Volume per atom and shear modulus of crystals of two elements

This table covers 8 crystals of two elements. For each, the volume per atom and shear modulus were computed with LDA. SIESTA 5.4.2 was used.

| crystal | structure | volume per atom (Å³) | shear modulus (GPa) |
|---|---|---|---|
| Si3C5 | P-43m | 9.06 | 227 |
| CoIr | P4/mmm | 11.87 | 199 |
| VAl3 | I4/mmm | 14.03 | 111 |
| CoSi2 | I4/mmm | 11.48 | 85 |
| NbAg3 | Fm-3m | 16.39 | 47 |
| HfN | wurtzite | 14.07 | 38 |
| Bi3Sb5 | R3m | 31.35 | 23 |
| Au3Sn | Cu3Au type | 18.18 | 16 |

On the whole, the shear modulus is lower in crystals whose volume per atom is larger. The trend is not without exceptions. CoIr is an exception. Its volume per atom is larger than that of CoSi2 (11.87 Å³ against 11.48 Å³). Yet its shear modulus, 199 GPa, is higher than that of CoSi2, 85 GPa. At the top of the range in shear modulus stands Si3C5, with 227 GPa. At the bottom stands Au3Sn, with 16 GPa.